### Computed minimum direct gaps of crystals with the rock-salt structure

The following table covers 6 crystals with the rock-salt structure. It shows their calculated minimum direct gaps, obtained with MS2 in GPAW. A different method, PBE, was used to relax the structures first. The mean atomic mass follows from the formula alone. No calculation of the crystal is needed for it.

| crystal | minimum direct gap (eV) | mean atomic mass (u) |
|---|---|---|
| ZnO | 1.99 | 40.69 |
| PbS | 0.52 | 119.63 |
| ScN | 1.27 | 29.48 |
| MgO | 4.93 | 20.15 |
| KCl | 5.67 | 37.27 |
| PbTe | 0.80 | 167.40 |

KCl has the largest minimum direct gap in the table, 5.67 eV. At the other end, PbS has the smallest minimum direct gap, 0.52 eV. For most crystals here, the minimum direct gap and the mean atomic mass change in opposite directions. A larger minimum direct gap usually comes with a lower mean atomic mass. Not every pair fits. Compare ZnO (minimum direct gap 1.99 eV, mean atomic mass 40.69 u) with ScN (minimum direct gap 1.27 eV, mean atomic mass 29.48 u). The minimum direct gap is larger for ZnO, and yet the mean atomic mass is higher.